Values of density and mean nearest-neighbour distance for crystals of four elements

Calculations with PBEsol in Quantum ESPRESSO yield the density and mean nearest-neighbour distance of the 19 crystals of four elements in the table. Unlike the other columns, the mean atomic mass is fixed by the formula alone.

\begin{tabular}{lrrr}
\hline
crystal & density (g/cm³) & mean nearest-neighbour distance (Å) & mean atomic mass (u) \\
\hline
MnCo4W3P4 (Pm) & 11.514 & 2.250 & 80.51 \\
Ti4FeCuIr2 (R-3m) & 10.329 & 2.596 & 86.91 \\
Hf2Ti3C2N3 (Cm) & 8.980 & 2.156 & 56.66 \\
LaHfNO2 (I2\_12\_12\_1) & 8.810 & 2.167 & 72.68 \\
Nb2CrCN2 (Immm) & 7.649 & 2.115 & 46.31 \\
Hf2SiSnO8 (I-4m2) & 7.338 & 1.839 & 52.65 \\
CdFeTeO (Pmmm) & 7.180 & 2.556 & 77.96 \\
La6GaIn8Ge (I4/m) & 7.160 & 2.991 & 118.40 \\
La2HfTiO7 (Imma) & 7.030 & 2.078 & 56.02 \\
SrCuTeF (P4/nmm) & 6.187 & 2.563 & 74.44 \\
Zr2HfTiO8 (C222) & 5.572 & 2.002 & 44.73 \\
Sc2AlInO6 (R3) & 4.941 & 1.978 & 32.77 \\
Ga3BP2N2 (P-4m2) & 4.822 & 1.987 & 38.74 \\
CsRbTeSe4 (Cm) & 4.792 & 2.778 & 94.55 \\
Cs2AuSbCl6 (Fm-3m) & 4.498 & 2.854 & 79.72 \\
Al3In2As4P (Imm2) & 4.381 & 2.475 & 64.12 \\
Na2AlCoO4 (C2/m) & 4.319 & 2.023 & 24.49 \\
Li2ZrSO6 (R3) & 4.238 & 1.768 & 23.32 \\
BaIn2Si2O8 (P-3) & 4.199 & 1.767 & 42.39 \\
\hline
\end{tabular}

No crystal in the table exceeds the mean nearest-neighbour distance of La6GaIn8Ge (2.991 Å), and none falls below that of BaIn2Si2O8 (1.767 Å). As a tendency, crystals whose mean nearest-neighbour distance is larger also have a higher mean atomic mass.

A counterexample is Na2AlCoO4, whose mean nearest-neighbour distance of 2.023 Å is larger than the 1.839 Å of Hf2SiSnO8, while its mean atomic mass, 24.49 u, is lower than the 52.65 u found for Hf2SiSnO8. A further exception is SrCuTeF. Its mean nearest-neighbour distance of 2.563 Å is larger than that of MnCo4W3P4 (2.250 Å), yet its mean atomic mass of 74.44 u is lower than the 80.51 u of MnCo4W3P4.

Whether every one of these crystals can be made is not settled by such calculations. Some exist only on paper.